The table lists the density, lattice parameter a and formation energy of 9 crystals of space group R3m that contain sulfur, calculated with PBE+D3 in CP2K. These calculations say nothing about whether each crystal can be made, and some of the crystals exist only on paper.

\begin{tabular}{lrrr}
\hline
crystal & density (g/cm³) & a (Å) & formation energy (eV/atom) \\
\hline
AuSbSeS & 6.3 & 4.121 & -0.05 \\
Cd5Hg3SeS7 & 5.9 & 4.190 & -0.55 \\
Cd5Hg2TeS6 & 5.6 & 4.237 & -0.51 \\
Zn5Hg2TeS6 & 5.5 & 3.973 & -0.62 \\
BiSb3S6 & 5.1 & 3.958 & -0.29 \\
CuInS2 & 5.1 & 3.859 & -0.52 \\
In2SeS & 5.0 & 3.990 & -0.59 \\
Zn4CdTeS4 & 4.7 & 3.944 & -0.74 \\
Zn3Cd5SeS7 & 4.7 & 4.042 & -0.78 \\
\hline
\end{tabular}

There is a tendency for a higher formation energy to go with a higher density. The trend does not hold everywhere. Compared with Cd5Hg3SeS7, BiSb3S6 has a higher formation energy (-0.29 eV/atom against -0.55 eV/atom), but its density is lower (5.1 g/cm³ against 5.9 g/cm³). Of the crystals in the table, AuSbSeS has the highest formation energy at -0.05 eV/atom, and Zn3Cd5SeS7 has the lowest, at -0.78 eV/atom.